In the table that follows, 9 crystals that contain cadmium are listed together with their elastic constant C12, Debye temperature, elastic constant C33 and elastic constant C44, as calculated with MACE-MPA-0 in MACE 0.3.16.

\begin{tabular}{lrrrrr}
\hline
crystal & structure & C12 (GPa) & elastic Debye temperature (K) & C33 (GPa) & C44 (GPa) \\
\hline
Tl2CdSe2O6 & R-3m & 46.4 & 183 & 64 & 7 \\
In4CdAs4Se & R3m & 36.4 & 203 & 90 & 16 \\
Mg2Cd2TeS3 & P3m1 & 36.7 & 217 & 80 & 13 \\
Be2Cd4Se3S3 & P3m1 & 45.4 & 224 & 121 & 16 \\
Mg2ZnCdSe4 & I-42m & 39.6 & 231 & 58 & 26 \\
Zn3CdO4 & I-42m & 106.3 & 339 & 137 & 53 \\
CdSnO3 & R32 & 132.7 & 368 & 186 & 46 \\
MgCdSn2O6 & R3 & 120.7 & 432 & 182 & 42 \\
MgScGa3CdO8 & R3m & 109.6 & 492 & 275 & 50 \\
\hline
\end{tabular}

Crystals with a higher elastic constant C44 tend to have a higher Debye temperature as well. The tendency does not hold for Zn3CdO4 and MgCdSn2O6. Here Zn3CdO4 has the higher elastic constant C44 (53 GPa, against 42 GPa for MgCdSn2O6), but its Debye temperature, 339 K, is lower than the 432 K found for MgCdSn2O6. The highest Debye temperature in the table is found for MgScGa3CdO8 (492 K), and the lowest Debye temperature for Tl2CdSe2O6 (183 K).